**Point defects in crystals that contain gallium: change in volume per atom, substitution energy and distance to the site's neighbours**

Listed below are 9 point defects in crystals that contain gallium together with their change in volume per atom, substitution energy and distance to the site's neighbours, each obtained from a rev-vdW-DF2 calculation in VASP.

| crystal | crystal structure | defect | change in volume (%) | substitution energy (eV) | mean distance to neighbours (Å) |
|---|---|---|---|---|---|
| GaBP2 | R3m | Cd-doped, cell of 28 atoms | 0.98 | 1.756 | 2.4160 |
| GaIn2SeS3 | P3m1 | Sb-doped, cell of 28 atoms | 0.95 | 1.048 | 2.7774 |
| GaGe2SbTe5 | P3m1 | Bi-doped, cell of 36 atoms | 0.73 | -0.167 | 3.1453 |
| GaSe | P-6m2 | Nb-doped, cell of 32 atoms | 0.56 | 2.170 | 2.5306 |
| GaTe | P-6m2 | Br-doped, cell of 32 atoms | -0.01 | 0.089 | 2.7446 |
| Ga2SeS | R3m | Cl-doped, cell of 28 atoms | -0.01 | 0.774 | 2.5420 |
| GaIn3Se4 | P3m1 | Zn-doped, cell of 32 atoms | -1.08 | 0.320 | 2.5468 |
| Ga3InSe4 | P3m1 | P-doped, cell of 32 atoms | -2.04 | 1.178 | 2.3579 |
| Ga2TeSe | R3m | P-doped, −1.2% biaxial strain in the (0001) plane, cell of 28 atoms | -2.43 | 1.160 | 2.3754 |

At 2.170 eV, the substitution energy of Nb-doped GaSe exceeds that of every other entry, and at -0.167 eV, the substitution energy of Bi-doped GaGe2SbTe5 is below all the rest. Taken as a whole, the table suggests that a smaller distance to the site's neighbours usually accompanies a higher substitution energy. One departure from the trend involves Sb-doped GaIn2SeS3 and Zn-doped GaIn3Se4. The substitution energy is 1.048 eV for Sb-doped GaIn2SeS3 and 0.320 eV for Zn-doped GaIn3Se4, whereas the distance to the site's neighbours is 2.7774 Å and 2.5468 Å respectively, so the distance to the site's neighbours of Sb-doped GaIn2SeS3 is larger despite its higher substitution energy. Among the crystals that contain tellurium, 3 in all, the mean substitution energy comes to 0.361 eV, whereas the other entries give a mean of 1.208 eV.

All defects are taken as neutral, with energies referred to exchange of atoms with the pure elements.